**Point defects in crystals that contain nitrogen: density of states near the Fermi level and maximum shift of a host atom**

Calculations with PBEsol in Quantum ESPRESSO gave the density of states near the Fermi level and maximum shift of a host atom shown here. The table contains 10 point defects in crystals that contain nitrogen.

```
crystal    crystal structure                                                                     defect  DOS within 0.4 eV of the Fermi level (states/eV per atom)  max. shift of a host atom (Å)
Zr2Hf2C3N               R-3m                                        Hf-on-Zr antisite, cell of 32 atoms                                                      0.167                            0.0
ScN                   I4/mmm  H interstitial, +1.6% biaxial strain in the (001) plane, cell of 33 atoms                                                      0.070                            0.1
Zr2HfN3               I4/mmm                                               Zr vacancy, cell of 29 atoms                                                      0.247                            0.1
ZrN                rock salt                                                N vacancy, cell of 53 atoms                                                      0.340                            0.1
ZrTiN2                 P-6m2                                                N vacancy, cell of 35 atoms                                                      0.327                            0.1
Zr4N3                    R3m                                  N vacancy (site 1 of 3), cell of 27 atoms                                                      0.513                            0.1
Nb3CN2                 P-6m2                                          N-on-C antisite, cell of 24 atoms                                                      0.344                            0.0
TaNbCN                   R3m                                               Nb vacancy, cell of 27 atoms                                                      0.307                            0.1
Ti3Zn3N                Fd-3m                                 Zn vacancy (6-fold site), cell of 27 atoms                                                      0.766                            0.1
TaNbN                   P3m1                                           H interstitial, cell of 28 atoms                                                      0.402                            0.0
```

Knowing the density of states near the Fermi level of a crystal here gives no clear hint about its maximum shift of a host atom. The density of states near the Fermi level is almost equal for the N vacancy in ZrN (0.340 states/eV per atom) and the N-on-C antisite in Nb3CN2 (0.344 states/eV per atom). The maximum shift of a host atom is 0.1 Å for the N vacancy in ZrN and 0.0 Å for the N-on-C antisite in Nb3CN2.